# Table of surface energy, mean nearest-neighbour distance and work function, films that contain cadmium

For 14 films that contain cadmium, surface energy, mean nearest-neighbour distance and work function were calculated with PBEsol, using GPAW 26.7.0. The results are tabulated below.

| crystal | crystal structure | film | surface energy (J/m²) | mean nearest-neighbour distance (Å) | work function (eV) |
|---|---|---|---|---|---|
| MgZn2CdO4(010) | Amm2 | 11.8 Å | 2.4 | 1.941 | 5.502 |
| Zn3CdS4(010) | Amm2 | 14.0 Å | 1.4 | 2.280 | 4.902 |
| CdO(110) | rock salt | 6.6 Å | 1.3 | 2.238 | 5.067 |
| Cd2NF(11-20) | R-3m | 6.9 Å | 1.0 | 2.246 | 4.561 |
| CdAu(11-20) | WC type | 10.6 Å | 0.8 | 2.817 | 4.411 |
| MgCdSe2(11-20) | R-3m | 5.9 Å | 0.8 | 2.687 | 4.600 |
| AlCd(10-10) | R-3m | 6.0 Å | 0.8 | 2.891 | 4.300 |
| Li2CdGe(110) | Heusler | 6.7 Å | 0.7 | 2.683 | 3.974 |
| CdS(110) | rock salt | 13.3 Å | 0.7 | 2.624 | 5.003 |
| CdPb2S3(100) | Immm | 6.0 Å | 0.7 | 2.749 | 4.460 |
| Li2TlCd(110) | F-43m | 9.5 Å | 0.7 | 2.845 | 3.978 |
| LiCdSn(11-20) | P6_3/mmc | 9.6 Å | 0.5 | 2.872 | 4.109 |
| InCd3(010) | Immm | 8.3 Å | 0.4 | 2.910 | 3.979 |
| CdSe(001) | rock salt | 14.2 Å | 0.3 | 2.764 | 5.002 |

Crystals with a larger work function mostly have a smaller mean nearest-neighbour distance. Compare CdAu(11-20) and Li2CdGe(110): work function is 4.411 eV and 3.974 eV, mean nearest-neighbour distance is 2.817 Å and 2.683 Å. So CdAu(11-20) has the larger work function but the larger mean nearest-neighbour distance. The same break in the trend shows for CdSe(001) and Cd2NF(11-20). The work function of CdSe(001) is larger, 5.002 eV against 4.561 eV, while its mean nearest-neighbour distance (2.764 Å) is larger than that of Cd2NF(11-20) (2.246 Å). For the 3 crystals that contain lithium, the mean work function comes to 4.020 eV. The other crystals give 4.708 eV.